Density of states near the Fermi level, mean nearest-neighbour distance and density of crystals of space group I4/mmm that contain oxygen

For 12 crystals of space group I4/mmm that contain oxygen I ran LDA calculations in SIESTA to get the density of states near the Fermi level, mean nearest-neighbour distance and density. The values are in the table. The mean atomic mass is not a result of the calculations. It follows from the formula.

```
crystal	DOS within 0.2 eV of the Fermi level (states/eV per atom)	mean atomic mass (u)	mean nearest-neighbour distance (Å)	density (g/cm³)
V2O5	0.30	26	1.76	2.9
Ca2NbO4	0.35	34	2.04	4.3
Sr2CrO4	0.35	42	2.05	5.6
Sr2IrO4	0.49	62	2.08	7.8
Sr2MoO4	0.35	48	2.10	5.9
NbPb2O4	0.38	82	2.13	9.3
HfTa2O6	0.94	71	2.13	11.7
Ba2IrO4	0.49	76	2.18	8.6
Ga2SeO2	0.19	50	2.20	6.4
Ba2NbO4	0.36	62	2.20	6.6
Ca2CuCl2O2	0.13	35	2.28	3.9
CuPb2Cl2O2	0.16	83	2.39	8.0
```

HfTa2O6 has the highest density of states near the Fermi level in the table (0.94 states/eV per atom), and Ca2CuCl2O2 has the lowest density of states near the Fermi level (0.13 states/eV per atom). Crystals with a higher density mostly have a higher density of states near the Fermi level as well, though not in every case. CuPb2Cl2O2 and Ca2NbO4 do not fit the trend: density 8.0 g/cm³ against 4.3 g/cm³, yet density of states near the Fermi level 0.16 states/eV per atom against 0.35 states/eV per atom, so the density of states near the Fermi level of CuPb2Cl2O2 is lower. LDA usually gives volumes slightly smaller than measured, so these densities are likely a bit too high.